# Table of density, formation energy and mean nearest-neighbour distance for crystals that contain sodium

Below are 18 crystals that contain sodium. For each, the table gives density, formation energy and mean nearest-neighbour distance as calculated with PET-OMat-S in UPET 0.3.1.

| crystal | structure | density (g/cm³) | formation energy (eV/atom) | mean nearest-neighbour distance (Å) |
|---|---|---|---|---|
| NaYS2 | R-3m | 3.184 | −1.87 | 2.80 |
| Na6ZnS4 | P6_3mc | 2.276 | −1.06 | 2.61 |
| K5NaSe3 | P-62m | 2.222 | −0.94 | 3.10 |
| RbK3Na4Te4 | P-43m | 2.711 | −0.94 | 3.40 |
| NaCuBr2 | R-3m | 4.444 | −0.90 | 2.79 |
| NaCrSe2 | R-3m | 4.576 | −0.81 | 2.68 |
| BaNa2NCl | P4/mmm | 3.099 | −0.78 | 2.65 |
| Na4BN2Cl | P4/mmm | 1.318 | −0.73 | 2.09 |
| NaInTe2 | I4/mcm | 5.045 | −0.59 | 3.04 |
| K4Na2Al2As3P | Cm | 2.578 | −0.57 | 2.85 |
| Na4Co4As3P | Pmm2 | 4.650 | −0.38 | 2.50 |
| NaNi4Sb12 | Im-3 | 7.131 | −0.16 | 2.65 |
| NaLiGe2 | C2/c | 2.734 | 0.03 | 2.57 |
| RbNa3 | Fm-3m | 1.322 | 0.04 | 3.98 |
| NaSbN2 | R-3m | 5.563 | 0.08 | 2.27 |
| Na6TeC | P-6m2 | 2.216 | 0.17 | 2.74 |
| KNaSi7 | P3m1 | 2.388 | 0.23 | 2.65 |
| Th3Na | Cu3Au type | 9.309 | 0.36 | 3.57 |

In this table, formation energy and density show no clear relation. Formation energy ranges from −1.87 eV/atom for NaYS2 to 0.36 eV/atom for Th3Na. Makeability is not shown here. Some entries are crystals that exist only on paper.